For 8 crystals of three elements, the elastic constant C33 and Young's modulus were calculated with PBE, using VASP 6.6.1. The results are given in the following table.

| crystal | structure | C33 (GPa) | Young's modulus (GPa) |
|---|---|---|---|
| YSc2N3 | I4/mmm | 351.63 | 324.84 |
| ScAsO4 | I4_1/amd | 334.66 | 173.79 |
| Li7Cu2N3 | R-3m | 272.40 | 102.56 |
| BPO4 | I-4 | 160.87 | 135.31 |
| AlGa3P4 | P-4m2 | 125.41 | 124.25 |
| SnPbTe2 | P4/mmm | 109.87 | 63.61 |
| AlInAs2 | P-4m2 | 84.57 | 80.30 |
| AlGa2Sb3 | I-4m2 | 73.60 | 72.03 |

The Young's modulus was highest for YSc2N3, at 324.84 GPa, and lowest for SnPbTe2, at 63.61 GPa. A tendency was apparent for the elastic constant C33 to be higher in crystals whose Young's modulus was higher. An exception to this tendency was BPO4: its Young's modulus was higher than that of Li7Cu2N3 (135.31 GPa against 102.56 GPa), yet its elastic constant C33 was lower (160.87 GPa against 272.40 GPa).